Maximum atomic spin moment, formation energy and mean nearest-neighbour distance for a set of crystals of space group Cmm2

We calculate the maximum atomic spin moment, formation energy and mean nearest-neighbour distance of 7 crystals of space group Cmm2 with PBE, using VASP 6.6.1, and collect the values in the table below.

\begin{tabular}{lrrr}
\hline
crystal & max. spin moment of an atom (μB) & formation energy (eV/atom) & mean nearest-neighbour distance (Å) \\
\hline
TaNbVMoO8 & 1.80 & -2.35 & 2.01 \\
MnCo7 & 2.70 & 0.06 & 2.46 \\
HfTaNbVO8 & 2.23 & -2.82 & 2.01 \\
Ni3Rh5 & 0.43 & 0.04 & 2.59 \\
HfTiTaNbO8 & 0.74 & -2.93 & 2.03 \\
MnCoF4 & 4.54 & -2.05 & 2.06 \\
Ni3Pt5 & 0.87 & -0.05 & 2.63 \\
\hline
\end{tabular}

The formation energy and the mean nearest-neighbour distance largely go together: a higher formation energy usually comes with a larger mean nearest-neighbour distance. An exception is MnCo7: its formation energy of 0.06 eV/atom is higher than that of Ni3Pt5 (-0.05 eV/atom), while its mean nearest-neighbour distance of 2.46 Å is smaller than that of Ni3Pt5 (2.63 Å).